## Calculated density and mean nearest-neighbour distance of crystals that contain germanium

For 11 crystals that contain germanium, we worked out the density and mean nearest-neighbour distance. The method was PET-OMat-S, and the program was UPET. The table shows the values. The mean atomic mass is fixed by the formula. The calculations do not change it.

| crystal | density (g/cm³) | mean atomic mass (u) | mean nearest-neighbour distance (Å) |
|---|---|---|---|
| Si10GeC (Cm) | 2.7 | 30 | 2.22 |
| Li2WGeO6 (R-3) | 6.1 | 37 | 1.93 |
| Si6Ge5C (C2) | 3.9 | 45 | 2.22 |
| MnAlGe (P4/nmm) | 5.8 | 52 | 2.54 |
| MgCo6Si3Ge3 (P-6m2) | 6.9 | 52 | 2.38 |
| Cr3Fe3Ge2 (Amm2) | 7.9 | 59 | 2.49 |
| CaMgGeSe3 (P-6) | 3.9 | 62 | 2.72 |
| SrNi2Ge2 (I4/mmm) | 6.4 | 70 | 2.57 |
| CdCu2GeTe4 (I-42m) | 5.8 | 103 | 2.64 |
| NiIrGe (P4/nmm) | 13.2 | 108 | 2.40 |
| W5Ge3 (I4/mcm) | 15.2 | 142 | 2.57 |

The mean nearest-neighbour distance is largest for CaMgGeSe3, at 2.72 Å. It is smallest for Li2WGeO6, at 1.93 Å. In most cases, a higher mean atomic mass goes with a larger mean nearest-neighbour distance. There may be exceptions. NiIrGe does not fit the trend when compared with CaMgGeSe3. It has the higher mean atomic mass of the two (108 u and 62 u). However, its mean nearest-neighbour distance is smaller (2.40 Å and 2.72 Å). We cannot tell from these calculations whether every crystal here can be made. Some are only on paper.